# Films with (010) faces that contain nitrogen: calculated mean nearest-neighbour distance, surface energy and work function

In the following table you will find 10 films with (010) faces that contain nitrogen together with their mean nearest-neighbour distance, surface energy and work function. All of these numbers were calculated with r2SCAN in the unnamed plane-wave code.

| crystal | crystal structure | film | mean nearest-neighbour distance (Å) | surface energy (J/m²) | work function (eV) |
|---|---|---|---|---|---|
| ZrTi7N4(010) | Amm2 | 10.5 Å | 2.049 | 2.44 | 3.6 |
| ZrHfNbN3(010) | Imm2 | 4.5 Å | 2.201 | 1.52 | 2.6 |
| TaNb2CN2(010) | Imm2 | 4.4 Å | 2.126 | 1.37 | 3.1 |
| HfTiNbN3(010) | Imm2 | 4.4 Å | 2.145 | 1.50 | 2.6 |
| Hf2TiCN2(010) | Imm2 | 6.8 Å | 2.169 | 1.66 | 2.6 |
| HfTi3N4(010) | C2/m | 7.6 Å | 2.024 | 2.97 | 3.1 |
| TaNb2N3(010) | Amm2 | 7.4 Å | 2.140 | 3.27 | 4.3 |
| BaN2(010) | C2/c | 4.4 Å | 1.714 | 0.73 | 1.5 |
| GaInN2(010) | R-3m | 4.8 Å | 2.133 | 1.95 | 4.8 |
| ZrTiNbN3(010) | Imm2 | 4.4 Å | 2.145 | 1.44 | 2.5 |

The work function and the mean nearest-neighbour distance do not appear to be related in any clear way here. The mean nearest-neighbour distance ranges from 1.714 Å for BaN2(010) to 2.201 Å for ZrHfNbN3(010).